Listed are 7 crystals that contain oxygen together with their effective electron mass, band gap and effective hole mass. The values were calculated in FLEUR with WC. All structures used here were previously relaxed with PBE. While the other quantities are calculated, the mean atomic mass is fixed by the chemical formula.

```
crystal    structure  electron mass (mₑ)  mean atomic mass (u)  band gap (eV)  hole mass (mₑ)
ZnO        rock salt                0.17                 40.69          0.696           0.732
HfSiSn2O8        P-1                0.29                 47.67          2.281           2.799
LiInO2         P-6m2                0.14                 38.44          0.350           1.516
ZrO2        fluorite                0.80                 41.07          3.255           0.719
BaPbO2        P4/mmm                0.19                 94.13          0.678           0.194
K8SeO3         Pm-3m                0.36                 36.65          1.384           4.333
AlInO3           R3c                0.27                 37.96          2.202           2.638
```

The band gap and the effective electron mass tend to increase together: where the band gap is larger, the effective electron mass is mostly larger too. ZnO and BaPbO2 illustrate that the relation is not strict: ZnO has the larger band gap of the two (0.696 eV against 0.678 eV), yet the smaller effective electron mass (0.17 mₑ against 0.19 mₑ). The band gap ranges from 0.350 eV for LiInO2 to 3.255 eV for ZrO2.